This table contains calculated minimum optical phonon frequency, shear modulus and elastic constant C44 for 15 crystals that contain tantalum. Method: PET-OMat-S. Program: UPET.

```
crystal       structure  min. optical phonon at Γ (cm⁻¹)  shear modulus (GPa)  C44 (GPa)
Ta3MoC4           Pm-3m                               65               180.93     146.00
Ta5SiB2          I4/mcm                              126               174.00     192.23
TaNbC2           P4/mmm                              166               167.25     130.40
TaRe2            I4/mmm                              103               133.70     144.90
Ta3NbCo8            R3m                               15               115.12     107.81
KBaTa2O6          Fm-3m                              124               102.26      83.47
TaRu3Si2         P4/mmm                               49                91.39      75.58
TaAl10Re           P312                              111                89.49     100.89
Sr2TaVO6         P4/mmm                              -95                77.48      80.73
HfTaGe           I4/mmm                               83                72.70      68.92
TaAl2Rh          P4/mmm                               82                66.68      92.02
TaNiSi     half-Heusler                              229                65.11      67.91
KTaSO2             P4mm                              113                38.86      30.70
Ta2CrMoN4          P3m1                               43                29.89      24.16
TiTaMo2          P4/mmm                              111                20.97       7.65
```

Where the shear modulus is higher, the elastic constant C44 is mostly higher as well. The tendency does not hold in every case. Compare TaRu3Si2 and TaAl2Rh: the former has the higher shear modulus (91.39 GPa against 66.68 GPa), but its elastic constant C44 is lower (75.58 GPa against 92.02 GPa). A further exception is KBaTa2O6: its shear modulus is higher than that of TaAl10Re (102.26 GPa against 89.49 GPa), yet its elastic constant C44 is lower (83.47 GPa against 100.89 GPa). Across the table, the elastic constant C44 ranges from 7.65 GPa for TiTaMo2 to 192.23 GPa for Ta5SiB2.

In the phonon frequencies listed here, a negative value represents an imaginary frequency, and an imaginary frequency means the structure is unstable in the given form.